Listed are 15 crystals that contain zinc with their band gap and volume per atom, each calculated with r2SCAN+D3(BJ) in VASP 6.6.1.

```
crystal               band gap (eV)  volume per atom (Å³)
ZnSCl (P2_1/m)                  0.0                  18.7
ZnSn2O3 (P4/nmm)                0.0                  16.8
LiZnP (half-Heusler)            1.5                  15.1
Zn2SeS (P-4m2)                  2.2                  20.8
ZnAg2SiH8 (P3m1)                0.0                  13.6
ZnHgSe2 (C2/m)                  0.0                  21.7
Mg2ZnN2 (I4/mmm)                0.7                  11.6
ZnPS3 (C2/m)                    2.6                  19.6
ZnCdSnO3 (P4mm)                 0.0                  15.6
ZnIn2S4 (P6_3mc)                0.6                  22.7
Mg2ZnAs2 (P3m1)                 1.0                  19.5
Zn2PCl (P3m1)                   0.0                  21.9
ZnBi2 (P6/mmm)                  0.0                  28.0
ZnHgSe2 (R3m)                   0.3                  25.6
ZnSnN2 (P3m1)                   0.0                  13.5
```

Across these crystals, the band gap gives no clear indication of the volume per atom. Averaged over the 3 crystals that contain selenium, the volume per atom is 22.7 Å³, against 18.1 Å³ for the rest. No crystal in the table exceeds the volume per atom of ZnBi2 (28.0 Å³), and none falls below that of Mg2ZnN2 (11.6 Å³).